Listed below are the work function and density of states near the Fermi level of 9 films that contain copper. All values were obtained from calculations with r2SCAN in the unnamed code. All calculations were performed on structures previously relaxed with PBE.

\begin{tabular}{lrrrr}
\hline
crystal & crystal structure & film & work function (eV) & DOS within 0.2 eV of the Fermi level (states/eV per atom) \\
\hline
LiZrNbCu(010) & Pmm2 & 15.2 Å & 3.93 & 0.85 \\
CuPt(11-20) & R-3m & 8.2 Å & 4.90 & 0.78 \\
CuAuSnBi(11-20) & P3m1 & 6.7 Å & 4.50 & 0.51 \\
CoCuSi4(11-20) & R-3m & 5.8 Å & 5.03 & 0.45 \\
CuAuSn4Bi4(100) & C2 & 13.2 Å & 4.18 & 0.42 \\
NaCu4Sb2(11-20) & R-3m & 10.7 Å & 4.28 & 0.39 \\
SrCu4As2(10-10) & R-3m & 3.6 Å & 3.80 & 0.32 \\
CuAu4(10-11) & R-3m & 5.0 Å & 5.15 & 0.31 \\
Al6Cu4Ag2Pt3(001) & – & 13 Å, Ag at the surface & 3.64 & 0.30 \\
\hline
\end{tabular}

The smallest work function is obtained for Al6Cu4Ag2Pt3(001), with 3.64 eV, and the largest for CuAu4(10-11), with 5.15 eV. No clear relation between the work function and the density of states near the Fermi level is seen in this table.